Below are change in volume per atom, distance to the site's neighbours and substitution energy for 12 point defects in crystals that contain sulfur. All values come from PBE calculations run in CP2K.

| crystal | crystal structure | defect | change in volume (%) | mean distance to neighbours (Å) | substitution energy (eV) |
|---|---|---|---|---|---|
| Pb2TeS | R-3m | C-doped, −1.5% biaxial strain in the (0001) plane, cell of 28 atoms | −2.3 | 2.7291 | 5.5 |
| ZrHfSi2S2 | P4mm | Ti-doped, cell of 24 atoms | −1.4 | 2.6977 | 0.9 |
| Pb3TeS2 | P-3m1 | Cl-doped, cell of 24 atoms | −0.7 | 3.2525 | −0.5 |
| SnPbSeS | Pmm2 | Cl-doped, cell of 32 atoms | 0.4 | 3.1420 | −0.3 |
| Na3AsS4 | I-43m | Sn-doped, cell of 32 atoms | 1.1 | 2.4196 | 0.5 |
| IrS2 | Pa-3 | Nb-doped, cell of 24 atoms | 1.5 | 2.4492 | −1.8 |
| Lu4P2S3 | P-6m2 | Ge-doped, cell of 27 atoms | 1.5 | 3.1177 | 1.2 |
| SnSeS | Imma | Bi-doped, cell of 24 atoms | 1.7 | 2.8259 | 1.0 |
| PbS | rock salt | Te-doped, cell of 32 atoms | 2.0 | 3.1527 | 0.7 |
| NaLuS2 | R-3m | K-doped, cell of 28 atoms | 2.3 | 3.0167 | 0.1 |
| PbSbS2Br | C2/m | Cl-doped, cell of 30 atoms | 2.4 | 3.0301 | −0.4 |
| ReMoTe2S2 | Imm2 | Sb-doped, cell of 24 atoms | 7.5 | 2.7630 | 1.9 |

The change in volume per atom ranges from −2.3 % for C-doped Pb2TeS to 7.5 % for Sb-doped ReMoTe2S2. No consistent trend connects the distances to the site's neighbours to the changes in volume per atom in this set. All defects are treated as neutral. Their energies refer to exchange of atoms with the pure elements.